The values of Fermi velocity and density of states near the Fermi level shown here for 11 crystals of space group P4/mmm were obtained from calculations with r2SCAN, run in VASP 6.6.1.

```
crystal  mean Fermi velocity (×10⁵ m/s)  DOS within 0.2 eV of the Fermi level (states/eV per atom)
AlSnTe2                             6.4                                                      0.385
TiTaSi2                             4.6                                                      0.542
TiAlRu2                             4.0                                                      0.587
TaVP2                               4.8                                                      0.519
V2CN                                4.7                                                      0.643
MnCrTe2                             6.5                                                      0.280
Al2Ir                               9.9                                                      0.265
Al2CoRh                             5.0                                                      0.252
PtW                                 4.9                                                      0.653
TaVRu2                              3.7                                                      0.863
Al3Co                               6.1                                                      0.404
```

As a rule, though not without exceptions, the Fermi velocity is lower for crystals whose density of states near the Fermi level is higher. The comparison of PtW with TiTaSi2 runs against the tendency: the density of states near the Fermi level of PtW is higher (0.653 states/eV per atom against 0.542 states/eV per atom), whereas its Fermi velocity is higher (4.9 ×10⁵ m/s against 4.6 ×10⁵ m/s). The highest Fermi velocity in the table belongs to Al2Ir (9.9 ×10⁵ m/s), the lowest to TaVRu2 (3.7 ×10⁵ m/s).